# Calculated volume per atom and density of crystals of space group Cmm2

For 10 crystals of space group Cmm2, we calculated the volume per atom and density with PBEsol, using VASP. The results are collected in the table below.

```json
[
  {"crystal": "NbVIr2O8", "volume per atom (Å³)": 10.656, "density (g/cm³)": 8.52},
  {"crystal": "TiIr2WO8", "volume per atom (Å³)": 10.842, "density (g/cm³)": 9.50},
  {"crystal": "NbIr2RuO8", "volume per atom (Å³)": 10.863, "density (g/cm³)": 9.00},
  {"crystal": "RhWMo2O8", "volume per atom (Å³)": 10.913, "density (g/cm³)": 7.69},
  {"crystal": "WGe2PbO8", "volume per atom (Å³)": 11.497, "density (g/cm³)": 8.00},
  {"crystal": "Zr2HfNbO8", "volume per atom (Å³)": 12.391, "density (g/cm³)": 6.50},
  {"crystal": "BaPd2AsP", "volume per atom (Å³)": 20.754, "density (g/cm³)": 7.30},
  {"crystal": "AlGa3As2P2", "volume per atom (Å³)": 21.422, "density (g/cm³)": 4.34},
  {"crystal": "Ca2MgCdI2N2", "volume per atom (Å³)": 25.454, "density (g/cm³)": 4.07},
  {"crystal": "In8Te3SeS4", "volume per atom (Å³)": 27.074, "density (g/cm³)": 5.78}
]
```

As a rule, though not without exceptions, the crystals with the larger volumes per atom show the lower densities. TiIr2WO8 runs against this trend. Its volume per atom is larger than that of NbVIr2O8 (10.842 Å³ against 10.656 Å³), yet its density is higher (9.50 g/cm³ against 8.52 g/cm³). Although TiIr2WO8 has the larger volume per atom, it is the denser of the two because its atoms are heavier on average, 62.0 u against 54.7 u for NbVIr2O8. Density is the mean atomic mass divided by the volume per atom, so this difference in mass accounts for the result.